# The work function and surface energy of films that contain gold

This table gives calculated values of the work function and surface energy for 7 films that contain gold, with every calculation done in VASP 6.6.1 at the PBE level.

```
crystal         crystal structure    film  work function (eV)  surface energy (J/m²)
In4AuIr(11-20)               R-3m   4.6 Å               4.081                    0.7
Na2Au(100)                 I4/mcm  11.1 Å               2.447                    0.3
Cu3Au(111)             Cu3Au type  11.0 Å               4.850                    1.1
InAgAu3(11-20)               P3m1   4.6 Å               4.720                    0.6
AuSn(10-10)             NiAs type  11.5 Å               4.237                    0.5
LiAuO(100)                 I4/mmm  13.8 Å               5.874                    1.6
CuAu(110)                  P4/mmm   8.2 Å               4.885                    1.1
```

Crystals with a higher surface energy tend to have a larger work function as well, although this is a general tendency and not a strict rule. An example that breaks the trend is In4AuIr(11-20), whose surface energy of 0.7 J/m² is higher than the 0.6 J/m² of InAgAu3(11-20), but whose work function of 4.081 eV is smaller than the 4.720 eV of InAgAu3(11-20).